Calculated density of states near the Fermi level, Fermi velocity and Drude plasma energy of crystals that contain cadmium

Here you will find 7 crystals that contain cadmium with their density of states near the Fermi level, Fermi velocity and Drude plasma energy, each value calculated using PBEsol as implemented in the unnamed code.

\begin{tabular}{lrrr}
\hline
crystal & DOS within 0.2 eV of the Fermi level (states/eV per atom) & mean Fermi velocity (×10⁵ m/s) & Drude plasma energy (eV) \\
\hline
La2CdCu (P4/mmm) & 1.00 & 3.43 & 4.234 \\
SrCdSi (P-6m2) & 0.43 & 4.33 & 3.115 \\
BaCd (CsCl type) & 0.71 & 6.33 & 4.667 \\
CdPd (WC type) & 0.41 & 7.80 & 6.673 \\
Mg2Cd (antifluorite) & 0.49 & 9.43 & 7.168 \\
LiCd (Fd-3m) & 0.33 & 10.37 & 7.357 \\
CdAu (NiAs type) & 0.27 & 11.23 & 7.267 \\
\hline
\end{tabular}

By and large, the Fermi velocity and the density of states near the Fermi level move in opposite directions here: where the Fermi velocity is higher, the density of states near the Fermi level is usually lower. BaCd runs against this trend. Its Fermi velocity is higher than that of SrCdSi (6.33 ×10⁵ m/s against 4.33 ×10⁵ m/s), yet its density of states near the Fermi level is higher (0.71 states/eV per atom against 0.43 states/eV per atom). At 1.00 states/eV per atom, La2CdCu tops the table in density of states near the Fermi level, while CdAu sits at the bottom with 0.27 states/eV per atom.